The effective hole mass and band gap given here for 6 crystals of space group Fm-3m were obtained by calculation, with LDA (VWN) as the method and FLEUR as the code. The geometries entering the workflow had already been relaxed using r2SCAN, not the method of the property calculations. It should be kept in mind that these results do not show whether the crystals can all be made, as some are purely theoretical.

| crystal | hole mass (mₑ) | band gap (eV) |
|---|---|---|
| K2NaRhF6 | 5.9 | 1.83 |
| KScTi2O6 | 1.1 | 1.14 |
| Rb2AgBiCl6 | 0.4 | 1.56 |
| Rb2AgSbCl6 | 0.4 | 1.10 |
| Li3Sb | 0.3 | 0.73 |
| Tl3SbBr6 | 0.1 | 0.79 |

The largest band gap in this set belongs to K2NaRhF6 (1.83 eV), and the smallest band gap belongs to Li3Sb (0.73 eV). Across the table, crystals with a larger band gap mostly have a larger effective hole mass as well, although the link is not strict. A counterexample appears with Rb2AgBiCl6 and KScTi2O6: with 1.56 eV against 1.14 eV, Rb2AgBiCl6 has the larger band gap, and still its effective hole mass is smaller, at 0.4 mₑ compared with 1.1 mₑ.